Values of maximum zone-centre phonon frequency without LO shift, elastic constant C44, elastic constant C33 and Young's modulus were calculated for 12 crystals of two elements using MACE-MPA-0+D3(BJ) in MACE and are tabulated here.

```
crystal,"max. phonon at Γ, no LO shift (cm⁻¹)",C44 (GPa),C33 (GPa),Young's modulus (GPa)
InSe (P-6m2),223.16,9,36,36.4
AgCl (wurtzite),216.86,0,39,1.5
Bi2Se3 (R-3m),188.57,17,41,42.4
Sc2Se3 (R-3m),288.70,12,55,57.9
CdTe (wurtzite),141.69,9,65,28.2
InS (P6_3/mmc),303.49,17,76,59.0
InSb (wurtzite),182.12,16,82,46.7
AlSb (wurtzite),294.37,22,101,64.5
ZnSe (wurtzite),212.03,23,128,69.4
GaAs (wurtzite),256.02,28,162,90.3
ZnO (wurtzite),521.27,34,210,107.0
SnO2 (rutile),726.57,88,365,222.1
```

At 222.1 GPa, the Young's modulus of SnO2 is the highest in the set. The Young's modulus of AgCl, 1.5 GPa, is the lowest. In general, a higher Young's modulus goes with a higher elastic constant C44 in this table. Compare Sc2Se3 and Bi2Se3: the Young's modulus is 57.9 GPa for Sc2Se3 and 42.4 GPa for Bi2Se3, so Sc2Se3 has the higher Young's modulus. Its elastic constant C44 is nevertheless lower, at 12 GPa against 17 GPa.